# Computed change in volume per atom, distance to the site's neighbours and substitution energy of selected cadmium-doped crystals

The following change in volume per atom, distance to the site's neighbours and substitution energy of 15 cadmium-doped crystals come from calculations I ran in UPET 0.3.1 with PET-OMat-S.

```
crystal   crystal structure                      defect  change in volume (%)  mean distance to neighbours (Å)  substitution energy (eV)
Au5Sn                   R32  Cd-doped, cell of 24 atoms                 −0.76                             2.97                      −0.2
In7Pt3                Im-3m  Cd-doped, cell of 40 atoms                 −0.11                             2.86                       0.2
Sn4As3                 R-3m  Cd-doped, cell of 28 atoms                 −1.29                             2.83                       0.3
Ga3SbAsP               P3m1  Cd-doped, cell of 24 atoms                  1.16                             2.60                       0.4
In2AsP                 P3m1  Cd-doped, cell of 36 atoms                 −0.16                             2.63                       0.5
GaIn2As3               P3m1  Cd-doped, cell of 24 atoms                 −0.40                             2.64                       0.6
GaAs               wurtzite  Cd-doped, cell of 36 atoms                  1.06                             2.61                       0.8
AlRu              CsCl type  Cd-doped, cell of 32 atoms                  1.55                             2.76                       0.9
Al5Mo                  R-3c  Cd-doped, cell of 36 atoms                  1.24                             2.85                       1.2
Cu6PtAs               Fm-3m  Cd-doped, cell of 32 atoms                  1.32                             2.69                       1.2
Co                      fcc  Cd-doped, cell of 27 atoms                  3.08                             2.60                       1.3
ReSi                  P2_13  Cd-doped, cell of 32 atoms                  1.22                             2.82                       2.3
PaNa3F8              I4/mmm  Cd-doped, cell of 24 atoms                  1.43                             2.37                       3.1
NaInF4                 R-3m  Cd-doped, cell of 24 atoms                  0.39                             2.32                       3.8
BPO4                    I-4  Cd-doped, cell of 30 atoms                 15.72                             2.11                       5.0
```

- Where the substitution energy is higher, the change in volume per atom tends to be larger too.
- The tendency does not hold for Cd-doped NaInF4 and Cd-doped AlRu. Although Cd-doped NaInF4 has the higher substitution energy, 3.8 eV compared with 0.9 eV, its change in volume per atom of 0.39 % is smaller than the 1.55 % of Cd-doped AlRu.
- Among the 6 entries that contain arsenic, the substitution energy averages 0.6 eV. The remaining crystals average 2.0 eV.

All defects here are neutral. Their energies refer to atoms exchanged with the pure elements.